## Table of band gap and effective electron mass for a set of crystals that contain cadmium

For this screening we calculated the band gap and effective electron mass of 9 crystals that contain cadmium using r2SCAN as implemented in VASP 6.6.1, and the results are collected in the table. We took structures that had already been relaxed with PBE. The column with the mean atomic mass needs no calculation, since it follows from the chemical formula.

<table>
<tr><th>crystal</th><th>structure</th><th>band gap (eV)</th><th>mean atomic mass (u)</th><th>electron mass (mₑ)</th></tr>
<tr><td>Cd2Hg2SeS3</td><td>Amm2</td><td>0.3</td><td>100.14</td><td>0.049</td></tr>
<tr><td>Cd3HgSeS3</td><td>Pm</td><td>0.8</td><td>89.12</td><td>0.101</td></tr>
<tr><td>Zn2Cd6Se5S3</td><td>Cm</td><td>1.2</td><td>81.02</td><td>0.120</td></tr>
<tr><td>Zn3CdTe2S2</td><td>P-4m2</td><td>1.3</td><td>78.48</td><td>0.125</td></tr>
<tr><td>ZnCd3Se2S2</td><td>Pm</td><td>1.1</td><td>78.08</td><td>0.128</td></tr>
<tr><td>MgZnCd6Se5S3</td><td>Cm</td><td>1.3</td><td>78.45</td><td>0.135</td></tr>
<tr><td>MgZnCd4O6</td><td>Cm</td><td>0.6</td><td>52.94</td><td>0.141</td></tr>
<tr><td>ZnIn4CdO8</td><td>F-43m</td><td>1.5</td><td>54.65</td><td>0.191</td></tr>
<tr><td>Cd3PbS4</td><td>R3m</td><td>1.7</td><td>84.08</td><td>0.306</td></tr>
</table>

There is a general tendency for a larger band gap to come with a larger effective electron mass, with some exceptions. Compare MgZnCd4O6 with Zn2Cd6Se5S3: the effective electron mass is larger for MgZnCd4O6 (0.141 mₑ against 0.120 mₑ), while the band gap is smaller (0.6 eV against 1.2 eV). The mean effective electron mass is 0.107 mₑ among the 5 crystals that contain selenium and 0.191 mₑ among the rest.